**Volume per atom and density across crystals that contain gallium**

The rows hold 17 crystals that contain gallium. Their volume per atom and density are calculated values, obtained with GFN1-xTB in tblite 0.8.0. The mean atomic masses need no calculation. The formulas fix them.

\begin{tabular}{lrrrr}
\hline
crystal & structure & volume per atom (Å³) & mean atomic mass (u) & density (g/cm³) \\
\hline
MgZnGa4O8 & F-43m & 11.329 & 35 & 5.20 \\
Ga5InSbN5 & P3m1 & 15.002 & 55 & 6.04 \\
Ga2In2SbN3 & P3m1 & 16.430 & 67 & 6.73 \\
Ga4As2PN & R3m & 20.858 & 59 & 4.71 \\
Ga5BAs6 & Pmm2 & 21.963 & 67 & 5.10 \\
AlGa3AsP3 & R3m & 22.419 & 50 & 3.74 \\
Al4Ga3InAs2P6 & Pm & 22.430 & 48 & 3.55 \\
AlGa4SbAsP3 & Cm & 23.429 & 60 & 4.22 \\
Al2Ga3InAs6 & P3m1 & 23.451 & 69 & 4.88 \\
AlGaInAs3 & Pmm2 & 23.560 & 73 & 5.12 \\
AlGaIn2AsP3 & Cm & 23.737 & 62 & 4.32 \\
Ga6As5P & P3m1 & 23.747 & 69 & 4.80 \\
GaInP2 & Pmc2\_1 & 24.053 & 62 & 4.25 \\
GaInAsP & C2 & 24.357 & 73 & 4.95 \\
Ga2InAs3 & C222 & 24.394 & 80 & 5.43 \\
Ga2In3As2P3 & Cm & 24.987 & 73 & 4.83 \\
Al3Ga3BiAs5 & P3m1 & 25.095 & 73 & 4.82 \\
\hline
\end{tabular}

Volume per atom and mean atomic mass go together, as a rule. A larger volume per atom mostly comes with a higher mean atomic mass. Compare Al4Ga3InAs2P6 with Ga2In2SbN3. The volume per atom is 22.430 Å³ for Al4Ga3InAs2P6 and 16.430 Å³ for Ga2In2SbN3. The mean atomic mass is 48 u and 67 u. So Al4Ga3InAs2P6 has the larger volume per atom and yet the lower mean atomic mass. Split the table. The 13 crystals that contain arsenic average 23.417 Å³ in volume per atom, the remaining ones 16.704 Å³.